The table holds mean nearest-neighbour distance and formation energy for 10 crystals that contain magnesium. The values come from SevenNet-l3i5 calculations run in SevenNet.

```
crystal            mean nearest-neighbour distance (Å)  formation energy (eV/atom)
Mg3Te2S (P3m1)                                  2.6409                     −1.0070
La4MgZnO8 (Cmmm)                                2.1401                     −2.9594
MgSn2O5 (Cmcm)                                  2.0421                     −1.8847
Mg2SeS (P4/mmm)                                 2.6864                     −1.2937
Mg2GeSnSe6 (R3)                                 2.6274                     −0.5468
MgZn4Te2Se3 (R3m)                               2.5506                     −0.6633
MgHg2S3 (P3m1)                                  2.5341                     −0.5468
MgZnHgSe3 (P3m1)                                2.7494                     −0.5151
Mg2HgO3 (Immm)                                  2.1253                     −1.7192
MgZnSi2O6 (R3)                                  1.8316                     −2.4109
```

Of all entries, MgZnHgSe3 has the highest formation energy, at −0.5151 eV/atom, and La4MgZnO8 the lowest, at −2.9594 eV/atom. Formation energy and mean nearest-neighbour distance tend to rise together in this table. An exception: MgHg2S3, with formation energy −0.5468 eV/atom, has a mean nearest-neighbour distance of 2.5341 Å, while Mg2SeS, with formation energy −1.2937 eV/atom, has 2.6864 Å. So MgHg2S3 has the higher formation energy, but its mean nearest-neighbour distance is smaller.